## Films with (100) faces that contain antimony: surface energy, maximum atomic spin moment and density of states near the Fermi level

This table gathers 6 films with (100) faces that contain antimony and gives the surface energy, maximum atomic spin moment and density of states near the Fermi level of each, as PBEsol predicts them in GPAW 26.7.0.

```
crystal,crystal structure,film,surface energy (J/m²),max. spin moment of an atom (μB),DOS within 0.2 eV of the Fermi level (states/eV per atom)
InCo2Sb(100),P2_1,14.8 Å,1.417,1.0,0.90
Co2Sb(100),P4/nmm,7.4 Å,1.550,1.6,1.29
InFe2Sb(100),P2_1,5.0 Å,0.732,2.4,0.88
Cr2SbAs(100),Pmn2_1,3.6 Å,0.909,2.6,0.54
NaMnSb(100),P4/nmm,8.7 Å,0.637,3.1,0.73
Mn2Sb(100),P4/nmm,7.7 Å,1.398,3.2,0.86
```

The maximum atomic spin moment ranges from 1.0 μB for InCo2Sb(100) up to 3.2 μB for Mn2Sb(100). The table shows an opposing tendency: a higher density of states near the Fermi level usually goes with a smaller maximum atomic spin moment. The trend does not hold for Mn2Sb(100) and Cr2SbAs(100). The density of states near the Fermi level of Mn2Sb(100) (0.86 states/eV per atom) exceeds that of Cr2SbAs(100) (0.54 states/eV per atom), while the maximum atomic spin moment of Mn2Sb(100) (3.2 μB) is larger than the 2.6 μB of Cr2SbAs(100).